**Volume per atom and density computed for crystals of space group P6/mmm**

The table lists volume per atom and density for 8 crystals of space group P6/mmm, calculated with PBE in the unnamed plane-wave code. The mean atomic mass requires no calculation, only the formula.

```
crystal  volume per atom (Å³)  mean atomic mass (u)  density (g/cm³)
Re2Sb                    18.3                   165             14.9
Pd3PtSi                  20.7                   108              8.7
NaAg2I3                  37.5                   103              4.6
HfSi3B2                  11.7                    47              6.7
FeSi                     13.0                    42              5.4
TlB8                     10.8                    32              5.0
NbAl2B3                  14.6                    30              3.4
MgB2H                     8.4                    12              2.3
```

The density ranges from 2.3 g/cm³ for MgB2H to 14.9 g/cm³ for Re2Sb. In most cases a crystal with a higher density also has a higher mean atomic mass. Compared with NaAg2I3, FeSi has the higher density (5.4 g/cm³ against 4.6 g/cm³), yet its mean atomic mass of 42 u is lower than the 103 u of NaAg2I3. More room per atom makes NaAg2I3 less dense than FeSi, although its atoms are heavier. The volumes per atom are 37.5 Å³ and 13.0 Å³. The mean density is 4.3 g/cm³ among the 4 crystals that contain boron and 8.4 g/cm³ among the others.